### The maximum zone-centre phonon frequency without LO shift, volume per atom and minimum optical phonon frequency of crystals that contain antimony

We calculated the maximum zone-centre phonon frequency without LO shift, volume per atom and minimum optical phonon frequency for 13 crystals that contain antimony with GFN1-xTB in tblite. The results are given in the table. We obtained the mean atomic mass from the formula of each crystal, not from the calculations.

| crystal | max. phonon at Γ, no LO shift (cm⁻¹) | volume per atom (Å³) | min. optical phonon at Γ (cm⁻¹) | mean atomic mass (u) |
|---|---|---|---|---|
| AlGa3SbP3 (P3m1) | 442.2 | 23.358 | 30.7 | 56.35 |
| Al6SbAsP4 (Pm) | 424.4 | 21.901 | 25.2 | 40.21 |
| Al4SbP3 (Cm) | 420.9 | 22.051 | 39.8 | 40.33 |
| Al4Ga4SbP7 (Pm) | 393.6 | 22.529 | 34.7 | 45.34 |
| Ga5SbAs2P4 (Cm) | 355.8 | 23.281 | 39.9 | 62.01 |
| AlGa7Sb2As6 (Pm) | 347.0 | 24.904 | 18.1 | 75.51 |
| Al2Ga2SbAs3 (Pm) | 346.6 | 23.833 | 31.3 | 67.49 |
| AlGa7Sb2As6 (R3) | 330.5 | 22.692 | 51.0 | 75.51 |
| Al2Ga2SbAs3 (Cm) | 325.9 | 23.866 | 18.7 | 67.49 |
| Ga4SbAsP2 (I-42m) | 304.3 | 24.277 | 62.7 | 67.19 |
| Ga5SbAs4 (R3m) | 243.0 | 25.072 | 25.9 | 77.01 |
| Ga5SbAs6 (Pmm2) | 241.3 | 24.856 | 36.0 | 76.66 |
| Ga4SbAs3 (P-43m) | 215.4 | 25.335 | 48.3 | 78.18 |

In this set, the volume per atom ranged from 21.901 Å³ for Al6SbAsP4 to 25.335 Å³ for Ga4SbAs3. As a rule, though not without exceptions, the crystals with the higher mean atomic mass were also those with the larger volume per atom. Comparing AlGa7Sb2As6 (R3) with Ga4SbAsP2 gave a counterexample. The mean atomic mass of AlGa7Sb2As6 (R3), 75.51 u, was higher than that of Ga4SbAsP2, 67.19 u, whereas its volume per atom, 22.692 Å³, was smaller than the 24.277 Å³ found for Ga4SbAsP2.